**Results for densities of states near the Fermi level of crystals that contain hafnium**

The densities of states near the Fermi level of 9 crystals that contain hafnium have been calculated with HSE06, using the unnamed code. The results are collected in the following table. The structures used here had been relaxed beforehand with r2SCAN. It should be kept in mind that the mean atomic mass is given by the formula alone.

| crystal | DOS within 0.2 eV of the Fermi level (states/eV per atom) | mean atomic mass (u) |
|---|---|---|
| ZrHf2CN2 (Imm2) | 0.22 | 81.37 |
| Hf2Al3Pd (R-3m) | 0.51 | 90.72 |
| HfNbSi (Ima2) | 0.47 | 99.83 |
| Hf2TaSi2 (P4/mbm) | 0.27 | 118.82 |
| HfMo2SiC4 (P3m1) | 0.16 | 55.81 |
| HfRu2Si2 (I4/mmm) | 0.24 | 87.36 |
| HfTiWSi6 (P2) | 0.20 | 64.30 |
| Y3HfN4 (Cmmm) | 0.12 | 62.65 |
| ZrHf2WN4 (P3m1) | 0.20 | 86.01 |

Where the density of states near the Fermi level is higher, the mean atomic mass is mostly higher too. Against the trend, a higher density of states near the Fermi level is found for Hf2Al3Pd than for Hf2TaSi2 (0.51 states/eV per atom and 0.27 states/eV per atom), whereas the mean atomic mass of Hf2Al3Pd is lower: 90.72 u, compared with 118.82 u. The lowest density of states near the Fermi level was calculated for Y3HfN4 and the highest for Hf2Al3Pd, with values of 0.12 states/eV per atom and 0.51 states/eV per atom respectively. A mean density of states near the Fermi level of 0.18 states/eV per atom is found for the 3 crystals that contain nitrogen, compared with 0.31 states/eV per atom for the rest.